# Crystals that contain selenium: effective hole mass, band gap and density

The table below lists the effective hole mass, band gap and density of 20 crystals that contain selenium, as calculated with PBE in the unnamed code. Volumes calculated with PBE are usually slightly larger than measured ones, so the densities come out slightly too low.

```
crystal,hole mass (mₑ),band gap (eV),density (g/cm³)
CdSeO4 (Cmcm),1.675,1.79,4.66
KNaH2SeS (Pm),0.979,2.54,2.03
CaHgGeSe3 (P-6),0.894,0.66,4.68
Nb2Pd3Se8 (Pbam),0.832,0.61,5.98
Sc4SeS2O3 (C2),0.691,1.08,3.72
ScBi3Se2O4 (Amm2),0.650,1.19,8.13
Na2Nb2Se3O3 (R3),0.634,0.64,4.61
Zn2Pb2Te3Se (R3m),0.560,0.78,5.82
NbAu3SeS3 (R3m),0.504,0.43,6.60
Mg3HgSeS3 (P3m1),0.451,1.22,3.73
Mg3CdHgSe5 (Imm2),0.367,1.12,4.60
Mg2ZnCd3Se5S (P3m1),0.342,0.91,4.47
AlCuSe2 (I-42d),0.334,0.84,4.64
MgZnSe2 (R3m),0.322,1.55,4.07
MgZn2Se3 (Pmm2),0.311,1.51,4.40
Zn8TeSe3S4 (Pm),0.299,0.67,4.69
Zn3Be2Te3SeS (Pm),0.278,0.64,4.94
Zn6Be4Te6SeS3 (Pm),0.277,0.53,4.85
MgPb2Te2Se (P-3m1),0.184,0.48,6.98
Pb4Te2SeS (Fmmm),0.125,0.44,7.76
```

- The highest density is found for ScBi3Se2O4 and the lowest for KNaH2SeS.
- The band gap and the density tend to move in opposite directions: where the band gap is larger, the density is usually lower.
- An exception is ScBi3Se2O4. Its band gap of 1.19 eV exceeds the 0.64 eV of Na2Nb2Se3O3, but its density, 8.13 g/cm³, is higher than that of Na2Nb2Se3O3, 4.61 g/cm³.
- Separating the 3 crystals that contain lead from the others gives mean densities of 6.85 g/cm³ and 4.75 g/cm³, respectively.